Computed band gaps for a set of crystals of space group Pm that contain tellurium

For 14 crystals of space group Pm that contain tellurium, the band gaps were calculated with PBE0@PBE using GPAW, and the results are collected in the table below. The crystal structures were relaxed beforehand with PBEsol. The mean atomic mass in the table is not a calculated result but follows directly from the chemical formula.

```
crystal	band gap (eV)	mean atomic mass (u)
Ba2TeSeO6	5.164	57.72
Sr2TeSeO6	4.594	47.78
Pb2TeSeO6	4.250	71.70
CdPbTeSO6	4.064	57.53
MgZn3Te4	2.921	91.36
Mg3ZnTe2SeS	2.879	63.07
Zn4Te2SeS	2.794	78.47
Mg2Zn2Te2SeS	2.781	68.20
MgZn2CdTe4	2.778	97.23
Zn3CdTe4	2.672	102.37
Cd4TeSe2S	1.791	95.91
Cd4TeSeS2	1.784	90.04
Na2Sb2TeSe3	1.783	81.75
GaTlTeSe	1.306	120.17
```

Ba2TeSeO6 tops the table for band gap with 5.164 eV, while GaTlTeSe comes last with 1.306 eV. Sorting the table by band gap shows the mean atomic mass generally decreasing, with some exceptions. Compare MgZn2CdTe4 with Na2Sb2TeSe3: the former has the larger band gap, at 2.778 eV against 1.783 eV, but its mean atomic mass of 97.23 u is higher than the 81.75 u of Na2Sb2TeSe3. Mg2Zn2Te2SeS and MgZn2CdTe4 have almost the same band gap (2.781 eV and 2.778 eV) but clearly different values of mean atomic mass (68.20 u and 97.23 u). For the 4 entries that contain oxygen, the mean band gap comes to 4.518 eV. For all other entries it is 2.349 eV.